## Computed minimum direct gap and electron affinity across sheets that contain selenium

The table below lists minimum direct gap and electron affinity for 10 sheets that contain selenium. All values were calculated with HSE06 in VASP 6.6.1. The geometries used here come from earlier relaxations with PBE+D3(BJ).

```
crystal                                form  minimum direct gap (eV)  electron affinity (eV)
TiSe2                  parallel, Se over Se                    1.608                     5.4
Bi2Se3              turned 180°, Se over Bi                    1.011                     4.9
Sb2Se3                             3 layers                    0.384                     4.9
HfSe2                              2 layers                    2.200                     4.9
Bi2Sb2Te3Se3                   single layer                    1.349                     4.4
PtSe2               turned 180°, Se over Se                    1.640                     4.4
InSe                   parallel, Se over Se                    2.008                     4.2
MoSe2                              2 layers                    2.088                     3.8
GeAsSe                             2 layers                    2.555                     3.7
GaSe          turned 180°, Se over a hollow                    2.369                     3.6
```

Among these crystals, TiSe2 has the largest electron affinity (5.4 eV) and GaSe the smallest (3.6 eV). As a general tendency, the electron affinity is smaller in crystals whose minimum direct gap is larger. For HfSe2 and Bi2Sb2Te3Se3 the pattern is reversed: HfSe2 leads in minimum direct gap (2.200 eV against 1.349 eV), yet its electron affinity is larger (4.9 eV against 4.4 eV).